# The band gaps of crystals of four elements

Using the unnamed code with r2SCAN+rVV10, the band gaps were calculated for 8 crystals of four elements, and the table below gives the values. All calculations start from structures relaxed earlier with PBE. Unlike the other columns, the mean atomic mass is not calculated but follows directly from the formula.

| crystal | structure | band gap (eV) | mean atomic mass (u) |
|---|---|---|---|
| LiHf2FeO6 | R3 | 2.043 | 51.58 |
| LuScTa2O8 | C2 | 4.293 | 59.15 |
| Sr2ZrHfO6 | P4/mmm | 3.974 | 54.09 |
| Fe5CoPd3Rh | P4mm | 0.000 | 76.03 |
| Zn2CdHgSe4 | Pm | 0.540 | 94.96 |
| NiPt3Si3Ge | Pm | 0.000 | 100.10 |
| TiSnPb2O6 | P4/mmm | 2.171 | 67.70 |
| Ba2ZrHfO6 | P4/mmm | 3.791 | 64.04 |

On the whole, a higher mean atomic mass goes with a smaller band gap in this table. Against this trend, LuScTa2O8 has a higher mean atomic mass than LiHf2FeO6 (59.15 u and 51.58 u), but a band gap that is larger, 4.293 eV as opposed to 2.043 eV. Taken on their own, the 5 crystals that contain oxygen give a mean band gap of 3.254 eV, against 0.180 eV for the rest.